The table below lists the density and band gap of 15 crystals of space group Cmcm that contain oxygen, all calculated with PBEsol in VASP 6.6.1.

<table>
<tr><th>crystal</th><th>density (g/cm³)</th><th>band gap (eV)</th></tr>
<tr><td>Na2SO4</td><td>2.7</td><td>5.07</td></tr>
<tr><td>K2SiO3</td><td>3.1</td><td>4.26</td></tr>
<tr><td>SrO2</td><td>3.9</td><td>2.52</td></tr>
<tr><td>MgSnO3</td><td>5.8</td><td>1.98</td></tr>
<tr><td>La3ReO8</td><td>7.4</td><td>1.83</td></tr>
<tr><td>CuH2ClO</td><td>3.4</td><td>1.20</td></tr>
<tr><td>NbCrO4</td><td>4.7</td><td>0.68</td></tr>
<tr><td>Sb2O5</td><td>5.5</td><td>0.48</td></tr>
<tr><td>Ca3Mn2O7</td><td>4.3</td><td>0.38</td></tr>
<tr><td>BaNiO2</td><td>6.2</td><td>0.31</td></tr>
<tr><td>WO2</td><td>12.4</td><td>0.00</td></tr>
<tr><td>RuPbO3</td><td>9.7</td><td>0.00</td></tr>
<tr><td>CaRuO3</td><td>5.7</td><td>0.00</td></tr>
<tr><td>HgPbO3</td><td>10.7</td><td>0.00</td></tr>
<tr><td>VFeO4</td><td>4.0</td><td>0.00</td></tr>
</table>

Among these crystals, WO2 has the highest density, at 12.4 g/cm³, while Na2SO4 has the lowest density, at 2.7 g/cm³. Sorting the table by band gap shows that the density mostly goes the other way, so a larger band gap tends to go with a lower density. An exception to this trend shows up with La3ReO8 and VFeO4. Although La3ReO8 has the larger band gap of the two (1.83 eV against 0.00 eV), its density is higher, at 7.4 g/cm³ against 4.0 g/cm³.

PBEsol tends to underestimate band gaps compared with measurement.